### Calculated shear modulus, bulk modulus and transverse speed of sound for crystals of four elements

Below are 14 crystals of four elements. For each one, the table shows the shear modulus, bulk modulus and transverse speed of sound that come out of our PET-OMat-S calculations in UPET.

\begin{tabular}{lrrrr}
\hline
crystal & structure & shear modulus (GPa) & bulk modulus (GPa) & transverse speed of sound (km/s) \\
\hline
HfTiCr2N4 & P2/m & 149.4 & 250.06 & 4.254 \\
TaNb4W8Mo & Amm2 & 88.6 & 245.77 & 2.433 \\
Ta2NbWMo2 & Cmm2 & 63.0 & 222.99 & 2.156 \\
MnNi4Pt2Ru & Pmm2 & 84.2 & 177.48 & 2.581 \\
La2AlFeO6 & Fm-3m & 110.1 & 164.59 & 4.036 \\
TaCrAlC & P6\_3mc & 106.9 & 159.43 & 3.514 \\
Y4MgScOs2 & R-3m & 16.6 & 78.20 & 1.496 \\
AlGeAsSe & P4/mmm & 42.4 & 71.01 & 2.865 \\
In8Ni2AgAu & P422 & 13.8 & 65.60 & 1.245 \\
Ga2In3As2P3 & R3m & 32.6 & 58.31 & 2.620 \\
Ga4SbAs2P & Pmm2 & 36.9 & 57.36 & 2.734 \\
Ga4InSb4P & R3m & 25.1 & 44.77 & 2.211 \\
Ge6SnTe6Se & Cm & 18.3 & 30.15 & 1.774 \\
Rb2Sn4Br5Cl5 & Cm & 3.7 & 6.51 & 0.994 \\
\hline
\end{tabular}

The shear modulus runs from 3.7 GPa for Rb2Sn4Br5Cl5 up to 149.4 GPa for HfTiCr2N4. When the transverse speed of sound goes up, the shear modulus mostly goes up with it. Take AlGeAsSe and TaNb4W8Mo. The transverse speed of sound of AlGeAsSe is higher, 2.865 km/s against 2.433 km/s, but its shear modulus, 42.4 GPa, is lower than that of TaNb4W8Mo, 88.6 GPa. If we split the table, the 3 crystals that contain indium average 23.8 GPa in shear modulus, while the rest average 65.5 GPa.